### Results for oxygen vacancies: outward shift of the neighbours and maximum shift of a host atom

This table gives calculated values of the outward shift of the neighbours and maximum shift of a host atom for 11 oxygen vacancies. All values come from MACE-MPA-0+D3(BJ) calculations run in MACE 0.3.16.

```json
[
  {"crystal": "NbI2O", "crystal structure": "C2", "defect": "O vacancy, cell of 31 atoms", "mean outward shift of neighbours (Å)": 0.138, "max. shift of a host atom (Å)": 0.219},
  {"crystal": "Mg3Zn5O8", "crystal structure": "Cm", "defect": "O vacancy (site 4 of 6), cell of 31 atoms", "mean outward shift of neighbours (Å)": -0.271, "max. shift of a host atom (Å)": 0.297},
  {"crystal": "Ba2ZrSnO6", "crystal structure": "Fm-3m", "defect": "O vacancy, cell of 39 atoms", "mean outward shift of neighbours (Å)": -0.015, "max. shift of a host atom (Å)": 0.256},
  {"crystal": "CdSnO3", "crystal structure": "R32", "defect": "O vacancy (4-fold site), cell of 29 atoms", "mean outward shift of neighbours (Å)": -0.172, "max. shift of a host atom (Å)": 0.527},
  {"crystal": "ScInO3", "crystal structure": "R32", "defect": "O vacancy (site 1 of 2), cell of 39 atoms", "mean outward shift of neighbours (Å)": -0.049, "max. shift of a host atom (Å)": 0.281},
  {"crystal": "MgZn3O4", "crystal structure": "P3m1", "defect": "O vacancy (site 1 of 4), cell of 31 atoms", "mean outward shift of neighbours (Å)": -0.185, "max. shift of a host atom (Å)": 0.244},
  {"crystal": "LaScSi2O7", "crystal structure": "C2", "defect": "O vacancy (site 2 of 4), cell of 32 atoms", "mean outward shift of neighbours (Å)": -0.293, "max. shift of a host atom (Å)": 0.332},
  {"crystal": "LiNbO2", "crystal structure": "P6_3/mmc", "defect": "O vacancy, cell of 31 atoms", "mean outward shift of neighbours (Å)": 0.024, "max. shift of a host atom (Å)": 0.078},
  {"crystal": "Mg2NbAlO6", "crystal structure": "R3", "defect": "O vacancy (site 2 of 2), cell of 39 atoms", "mean outward shift of neighbours (Å)": 0.137, "max. shift of a host atom (Å)": 0.181},
  {"crystal": "Li3BrO", "crystal structure": "Pm-3m", "defect": "O vacancy, cell of 39 atoms", "mean outward shift of neighbours (Å)": 0.156, "max. shift of a host atom (Å)": 0.156},
  {"crystal": "SnSiO4", "crystal structure": "Cmmm", "defect": "O vacancy (3-fold site), +0.8% biaxial strain in the (001) plane, cell of 23 atoms", "mean outward shift of neighbours (Å)": -0.094, "max. shift of a host atom (Å)": 0.215}
]
```

Of all crystals in the table, the O vacancy in CdSnO3 has the largest maximum shift of a host atom (0.527 Å), and the O vacancy in LiNbO2 has the smallest maximum shift of a host atom (0.078 Å). In most cases, the crystals whose outward shift of the neighbours is larger are those whose maximum shift of a host atom is smaller. One exception is the O vacancy in NbI2O, whose outward shift of the neighbours of 0.138 Å is larger than the 0.024 Å of the O vacancy in LiNbO2, whilst its maximum shift of a host atom, 0.219 Å, is larger than 0.078 Å. The O vacancy in Ba2ZrSnO6 is another exception. Its outward shift of the neighbours of −0.015 Å is larger than the value of −0.094 Å for the O vacancy in SnSiO4, yet its maximum shift of a host atom, 0.256 Å, is larger than that of the O vacancy in SnSiO4 (0.215 Å). On average, the maximum shift of a host atom is 0.159 Å for the 3 crystals that contain niobium. For the remaining crystals it is 0.288 Å.